## Data brief on point defects in crystals that contain aluminium: substitution energy and distance to the site's neighbours

The table lists 7 point defects in crystals that contain aluminium with their substitution energy and distance to the site's neighbours. I calculated all values with N12 in VASP.

```json
[
  {"crystal": "NbAlRu2", "crystal structure": "Heusler", "defect": "Fe-doped, cell of 32 atoms", "substitution energy (eV)": 0.471, "mean distance to neighbours (Å)": 2.616},
  {"crystal": "Ti2AlN", "crystal structure": "P6_3/mmc", "defect": "Nb-doped, cell of 32 atoms", "substitution energy (eV)": 0.717, "mean distance to neighbours (Å)": 2.126},
  {"crystal": "TiAlCu2", "crystal structure": "Heusler", "defect": "Nb-doped, cell of 32 atoms", "substitution energy (eV)": 0.776, "mean distance to neighbours (Å)": 2.620},
  {"crystal": "Al4Ni3Rh", "crystal structure": "P4/mmm", "defect": "Cu-doped, cell of 32 atoms", "substitution energy (eV)": 1.022, "mean distance to neighbours (Å)": 2.489},
  {"crystal": "Al5InSb3As3", "crystal structure": "P3m1", "defect": "Si-doped, cell of 48 atoms", "substitution energy (eV)": 1.076, "mean distance to neighbours (Å)": 2.398},
  {"crystal": "AlCu2BS4", "crystal structure": "I-4", "defect": "Zn-doped, cell of 32 atoms", "substitution energy (eV)": 1.256, "mean distance to neighbours (Å)": 2.287},
  {"crystal": "AlPt2", "crystal structure": "Pnma", "defect": "Sn-doped, cell of 24 atoms", "substitution energy (eV)": 1.291, "mean distance to neighbours (Å)": 2.747}
]
```

I find the largest distance to the site's neighbours for Sn-doped AlPt2 (2.747 Å) and the smallest for Nb-doped Ti2AlN (2.126 Å). The distance to the site's neighbours does not follow the substitution energy in any clear way here. Neutral defects only. The energies assume atoms are exchanged with the pure elements.